# Comparing density, Poisson's ratio and Young's modulus among crystals that contain carbon

The following table gives calculated values for the density, Poisson's ratio and Young's modulus of 7 crystals that contain carbon. The calculations were carried out in UPET with PET-OMAD-S.

| crystal | structure | density (g/cm³) | Poisson's ratio | Young's modulus (GPa) |
|---|---|---|---|---|
| Zn4PC4N7 | P1 | 3.245 | 0.368 | 52.0 |
| LiGaC | half-Heusler | 4.890 | 0.145 | 270.9 |
| ZrGeC2 | P3m1 | 5.517 | 0.352 | 131.6 |
| Ge11C3 | Cm | 5.675 | 0.249 | 143.2 |
| TiNbCN | I-4m2 | 6.748 | 0.242 | 413.6 |
| HfTiCN | Cm | 9.745 | 0.217 | 415.1 |
| HfTaNbC3 | Imm2 | 11.922 | 0.259 | 394.6 |

Among these crystals, the Poisson's ratio is highest for Zn4PC4N7 and lowest for LiGaC, with values of 0.368 and 0.145 respectively. The table suggests an inverse connection between Poisson's ratio and Young's modulus. Crystals with a higher Poisson's ratio usually show a lower Young's modulus. The tendency does not hold for every pair. Compare TiNbCN and LiGaC: TiNbCN has the higher Poisson's ratio (0.242 against 0.145), while its Young's modulus is higher (413.6 GPa against 270.9 GPa).